For 7 crystals of space group P-1, the table gives the minimum direct gaps that LDA calculations in Quantum ESPRESSO yield. r2SCAN provides the relaxed crystal structures that these calculations start from. The formula alone fixes the mean atomic mass, so this column does not depend on the calculations.

```
crystal  minimum direct gap (eV)  mean atomic mass (u)
ZnH2SO5                    4.414                 19.94
LiHC2O2                    3.227                 10.66
MgGe2O5                    2.762                 31.20
SrGe2O5                    2.472                 39.11
BaGe2O5                    2.316                 45.32
ZnGe2O5                    2.235                 36.33
La3SiI5                    0.358                119.92
```

In most cases, a crystal with a larger minimum direct gap shows a lower mean atomic mass. The tendency does not hold for ZnH2SO5 and LiHC2O2. Although ZnH2SO5 has a larger minimum direct gap (4.414 eV against 3.227 eV), its mean atomic mass is higher than that of LiHC2O2 (19.94 u against 10.66 u). Of all entries, ZnH2SO5 has the largest minimum direct gap, at 4.414 eV, and La3SiI5 the smallest minimum direct gap, at 0.358 eV.